Results for crystals that contain titanium: transverse speed of sound and density

The transverse speed of sound and density of 12 crystals that contain titanium follow, all computed in VASP with BEEF-vdW.

```
crystal        structure  transverse speed of sound (km/s)  density (g/cm³)
Ti4PdPt3Ge4        P-43m                               2.4              9.0
TiNi3         Cu3Au type                               3.4              7.8
Ti4Pd3PtGe4        P-43m                               2.4              7.7
TiCr3N4            Pm-3m                               5.3              5.9
TiZn2GeO6             R3                               3.9              5.6
Ti3CrN4            Pm-3m                               5.5              5.5
Ti3Cu              Pm-3n                               3.0              5.5
Ti4C3N             Pm-3m                               6.3              5.0
TiNbAl2           P4/mmm                               3.7              4.9
TiZnCu2Se2S2        Fmm2                               2.1              4.5
TiAl              P4/mmm                               4.3              3.8
TiO2               Fd-3m                               3.1              1.8
```

At the top in transverse speed of sound stands Ti4C3N with 6.3 km/s, at the bottom TiZnCu2Se2S2 with 2.1 km/s. The table shows no consistent connection between transverse speed of sound and density. The mean transverse speed of sound is 5.7 km/s for the 3 crystals that contain nitrogen and 3.1 km/s for all others.